# Computed volume per atom, formation energy and density for crystals that contain selenium

For 15 crystals that contain selenium we calculated the volume per atom, formation energy and density with PBE, using VASP. The results are collected in the table below. Unlike the other columns, the mean atomic mass needs no calculation, since the formula alone determines it.

\begin{tabular}{lrrrrr}
\hline
crystal & structure & volume per atom (Å³) & mean atomic mass (u) & formation energy (eV/atom) & density (g/cm³) \\
\hline
Pd3Bi2Se2 & C2/m & 22.7 & 127.9 & -0.359 & 9.34 \\
SnPb4Te2Se3 & Cm & 31.7 & 144.0 & -0.469 & 7.55 \\
Fe6TeSe5 & R32 & 17.7 & 71.5 & -0.152 & 6.72 \\
PtGeSb2TeSe4 & Cm & 26.5 & 106.1 & -0.132 & 6.65 \\
Cd6TeSe2S3 & P4/mmm & 23.2 & 88.0 & -0.411 & 6.30 \\
CdHgSeS & P3m1 & 28.4 & 106.0 & -0.375 & 6.19 \\
ZrHfSiGeSe8 & I-4 & 22.9 & 83.5 & -0.632 & 6.05 \\
ZnCd2HgTe2Se2 & Pc & 31.4 & 113.0 & -0.455 & 5.98 \\
ZnCdSn3Se5 & Cm & 26.1 & 92.9 & -0.423 & 5.90 \\
CdSnSeS & P4/mmm & 24.3 & 85.5 & -0.418 & 5.84 \\
GeSn2Se3 & P-3m1 & 26.0 & 91.2 & -0.355 & 5.82 \\
W2SeO9 & Cmmm & 14.4 & 49.2 & -1.416 & 5.67 \\
GeSb2Te2Se2 & Imm2 & 30.5 & 104.2 & -0.087 & 5.67 \\
Be2TeSe & P-4m2 & 20.0 & 56.1 & -0.538 & 4.66 \\
MoSeO6 & P4/mmm & 13.4 & 33.9 & -0.885 & 4.20 \\
\hline
\end{tabular}

The largest volume per atom in the table belongs to SnPb4Te2Se3, and the smallest volume per atom belongs to MoSeO6. Sorting by mean atomic mass and by volume per atom gives broadly similar orders, since crystals with a higher mean atomic mass tend to have a larger volume per atom. Pd3Bi2Se2 and ZnCdSn3Se5 go against this tendency. The mean atomic mass of Pd3Bi2Se2 (127.9 u) is higher than that of ZnCdSn3Se5 (92.9 u), yet its volume per atom (22.7 Å³) is smaller than the volume per atom of ZnCdSn3Se5 (26.1 Å³).

The calculations cover structures regardless of whether they can be made. Some of these crystals exist only on paper.